What follows are calculated surface energy and mean nearest-neighbour distance for 13 films with (001) faces that contain silicon. I did the calculations in SevenNet 0.13.0 at the SevenNet-0 level.

| crystal | crystal structure | film | surface energy (J/m²) | mean nearest-neighbour distance (Å) |
|---|---|---|---|---|
| Al2Si2O7(001) | C2/c | 13.2 Å | 1.311 | 1.65 |
| SiO2(001) | rutile | 4.0 Å | 2.684 | 1.68 |
| SiGeO4(001) | P2_1/c | 9.4 Å | 1.369 | 1.74 |
| CoNiSi2(001) | P2_1 | 8.8 Å | 0.930 | 2.30 |
| Ni2SiGe(001) | P2_1/m | 5.7 Å | 0.953 | 2.31 |
| Fe2SiGe(001) | P2_1 | 9.2 Å | 1.645 | 2.32 |
| FeSi(001) | P2_13 | 6.6 Å | 1.954 | 2.32 |
| PtSi(001) | Pnma | 11.8 Å | 0.847 | 2.44 |
| ZrSi2(001) | Cmcm | 7.4 Å | 1.720 | 2.53 |
| MoSi(001) | P2_13 | 9.7 Å | 1.683 | 2.55 |
| W2MoSiGe5(001) | C2 | 13.5 Å | 0.663 | 2.57 |
| W2MoSi6(001) | Immm | 19.4 Å | 1.914 | 2.59 |
| SrSi(001) | Cmcm | 8.1 Å | 0.508 | 2.82 |

Mean nearest-neighbour distance and surface energy don't seem to be connected here in any obvious way. The surface energy of Ni2SiGe(001) is 0.953 J/m² and that of FeSi(001) is 1.954 J/m², even though their mean nearest-neighbour distances are nearly equal (2.31 Å and 2.32 Å).